Maximum zone-centre phonon frequency without LO shift, volume per atom and density across elemental crystals

Calculations with rev-vdW-DF2 in VASP 6.6.1 gave the maximum zone-centre phonon frequency without LO shift, volume per atom and density listed here. The table holds 8 elemental crystals.

```
crystal  structure  max. phonon at Γ, no LO shift (cm⁻¹)  volume per atom (Å³)  density (g/cm³)
C             Fmmm                                  1557                   8.8             2.27
C          diamond                                  1293                   5.7             3.51
Si         diamond                                   505                  20.3             2.30
Si        P6_3/mmc                                   501                  20.3             2.30
S           P3_221                                   478                  23.4             2.28
Ge        P6_3/mmc                                   277                  23.9             5.04
As            R-3m                                   238                  21.9             5.67
Sn        P6_3/mmc                                   186                  36.0             5.47
```

The volume per atom ranges from 5.7 Å³ for C (diamond) to 36.0 Å³ for Sn. As a rule, a larger volume per atom comes with a lower maximum zone-centre phonon frequency without LO shift. The rule is not strict. The tendency does not hold for C (Fmmm) and C (diamond). The volume per atom is 8.8 Å³ for C (Fmmm) and 5.7 Å³ for C (diamond). The maximum zone-centre phonon frequency without LO shift is 1557 cm⁻¹ for C (Fmmm) and 1293 cm⁻¹ for C (diamond), so higher for C (Fmmm).